**Point defects in crystals that contain aluminium: density of states near the Fermi level and distance to the site's neighbours**

Below are the density of states near the Fermi level and distance to the site's neighbours of 12 point defects in crystals that contain aluminium. All values come from PBE calculations run in VASP.

```
crystal	crystal structure	defect	DOS within 0.4 eV of the Fermi level (states/eV per atom)	mean distance to neighbours (Å)
Al5Ga2	R-3m	5% Pb	0.40	3.23
Al13Os4	C2/m	3.85% Cd	0.26	2.91
Ta3Al5	Pmmm	16.7% Zr, +1.2% biaxial strain in the (010) plane	0.47	2.90
TaNbAl6	C2/m	8.33% Ge	0.27	2.83
Ti4Al7Co	Pmmm	7.14% Zn	0.67	2.81
AlPt3	Cu3Au type	Zn-doped, cell of 32 atoms	0.64	2.79
Al10WMo	P312	Si-doped, cell of 36 atoms	0.21	2.79
NbAl3Pt2	Pmc2_1	12.5% Pd	0.46	2.76
Al2NiRu	P4/mmm	Co-doped, cell of 32 atoms	0.36	2.70
Al2CuRh	P4/mmm	12.5% Fe	0.35	2.53
Al6Co5Ru	P4/mmm	Fe-doped, cell of 24 atoms	0.45	2.47
NbAlWC	P-6m2	B-doped, cell of 32 atoms	0.43	2.18
```

No clear connection between the distance to the site's neighbours and the density of states near the Fermi level appears in these data. The highest density of states near the Fermi level in the table belongs to Ti4Al7Co with 7.14% Zn, at 0.67 states/eV per atom, and the lowest to Si-doped Al10WMo, at 0.21 states/eV per atom.